The table below lists the effective hole mass and Young's modulus of 11 crystals of four elements, all calculated with PBEsol in VASP.

| crystal | hole mass (mₑ) | Young's modulus (GPa) |
|---|---|---|
| NaAgAu2O2 (Cmme) | 0.44 | 11 |
| Li2GaInTe4 (I-4) | 0.36 | 30 |
| Li2Al3AgTe6 (P31m) | 0.36 | 39 |
| Zn2HgSe2S (I-4m2) | 0.12 | 63 |
| Al2Ga2P3Cl3 (C2) | 0.54 | 77 |
| TiBN2Cl (I-4m2) | 0.78 | 85 |
| Al2Ga2InAs5 (R3m) | 0.12 | 94 |
| Al3In2As2P3 (R3m) | 0.23 | 94 |
| Al3Ga2BAs6 (P31m) | 0.18 | 115 |
| SrSc2TiO6 (Imm2) | 1.62 | 136 |
| AlGaBP3 (P3m1) | 0.27 | 150 |

Among the entries, AlGaBP3 has the highest Young's modulus at 150 GPa, while NaAgAu2O2 has the lowest, at 11 GPa. The values give no clear sign that the Young's modulus depends on the effective hole mass here. Averaged over the 3 entries that contain boron, the Young's modulus is 117 GPa, compared with 68 GPa for the rest.